## Computed density and volume per atom for crystals of space group Cm

The table lists the density and volume per atom of 8 crystals of space group Cm, calculated with PET-OMat-S in UPET 0.3.1.

| crystal | density (g/cm³) | volume per atom (Å³) |
|---|---|---|
| Si5C3 | 2.9 | 12.83 |
| Si4GeC3 | 3.6 | 12.81 |
| Si7SnC8 | 3.8 | 11.16 |
| Ga2Ge2Te5 | 5.8 | 29.26 |
| HfIn2SiO7 | 5.9 | 14.00 |
| Ta4AsP3 | 11.3 | 16.32 |
| Hf3W3C5 | 14.1 | 12.27 |
| CoNiPt2 | 15.7 | 13.39 |

No clear relation between the density and the volume per atom appeared in this table. Density was obtained as the mean atomic mass in u divided by the volume per atom in Å³, multiplied by 1.6605 to give g/cm³.